This page collects calculated band gaps for 9 crystals of space group R3. The calculations used MS2 in VASP 6.6.1. All calculations start from structures relaxed with r2SCAN. The mean atomic mass is not a calculated result. It follows from the formula.

\begin{tabular}{lrr}
\hline
crystal & mean atomic mass (u) & band gap (eV) \\
\hline
Zr6CN3 & 60 & 0.0 \\
TaV2MoO6 & 47 & 0.0 \\
Mg2GeSnSe6 & 71 & 0.3 \\
Ag6SbPSe6 & 91 & 0.9 \\
Ag6SbPS6 & 71 & 1.2 \\
Mg2GeSnS6 & 43 & 1.5 \\
Na2TaNbO6 & 42 & 3.0 \\
Mg2GeSnO6 & 34 & 3.6 \\
Li2TaNbO6 & 38 & 3.8 \\
\hline
\end{tabular}

In this table, the band gap tends to drop as the mean atomic mass rises. An example against the trend: Ag6SbPSe6 has a mean atomic mass of 91 u, Zr6CN3 one of 60 u. The band gap of Ag6SbPSe6 is 0.9 eV, which is larger than 0.0 eV for Zr6CN3.